Crystals of three elements: mean nearest-neighbour distance and density

Below are mean nearest-neighbour distance and density for 10 crystals of three elements. The values were computed with GFN1-xTB, using tblite. The mean atomic mass is not a calculated result. It follows from the formula.

| crystal | structure | mean atomic mass (u) | mean nearest-neighbour distance (Å) | density (g/cm³) |
|---|---|---|---|---|
| Zr2Se3S | P2_1 | 75 | 2.639 | 5.58 |
| Al3Ga5As8 | P3m1 | 64 | 2.456 | 4.62 |
| Si5Ge2Sn3 | R3m | 64 | 2.502 | 4.19 |
| Ga2In3P5 | I-4m2 | 64 | 2.486 | 4.33 |
| GaAlAs2 | Pmc2_1 | 62 | 2.435 | 4.49 |
| AlInP2 | Pmc2_1 | 51 | 2.426 | 3.56 |
| Si6SnC | P-42m | 37 | 2.206 | 3.15 |
| ScTi3N4 | Cmmm | 31 | 2.085 | 5.45 |
| Ti7C3N4 | I4mm | 31 | 2.069 | 5.34 |
| B6P5N | P-62m | 19 | 1.734 | 2.09 |

Crystals with a larger mean nearest-neighbour distance mostly have a higher mean atomic mass as well. Of the crystals listed, Zr2Se3S has the largest mean nearest-neighbour distance and B6P5N the smallest.